# Crystals that contain lead: volume per atom and Fermi velocity

For 10 crystals that contain lead I computed the volume per atom and Fermi velocity with LDA in CP2K, and the results are collected in the table below. The mean atomic mass in the table is not a calculated result but follows directly from the formula.

```
crystal  structure  volume per atom (Å³)  mean Fermi velocity (×10⁵ m/s)  mean atomic mass (u)
GePb2     fluorite                  28.3                            8.44                162.34
HgPbBi2     P4/mmm                  27.8                           10.24                206.44
MgPbBi2     P4/mmm                  27.8                            9.77                162.37
InPb          R-3m                  26.9                           12.50                161.01
ZnPbTe2       R-3m                  26.8                            6.72                131.94
ZnPbBi2     P4/mmm                  26.2                           10.36                172.63
ZrPbAsN       P3m1                  21.2                            6.77                 96.84
Si2Pb       I4/mmm                  20.0                           11.29                 87.79
SiSnPbC        R3m                  18.8                            9.13                 91.50
CuPbO2        P4mm                  14.3                            5.63                 75.69
```

GePb2 has the largest volume per atom in the table at 28.3 Å³, while CuPbO2 has the smallest at 14.3 Å³. As a rough rule in this table, the volume per atom is larger for crystals whose mean atomic mass is higher, although not every pair follows it. One pair that goes against the trend is ZnPbBi2 and GePb2. The mean atomic mass is 172.63 u for ZnPbBi2 and 162.34 u for GePb2, while the volume per atom is 26.2 Å³ and 28.3 Å³, so the volume per atom of ZnPbBi2 is smaller despite its higher mean atomic mass.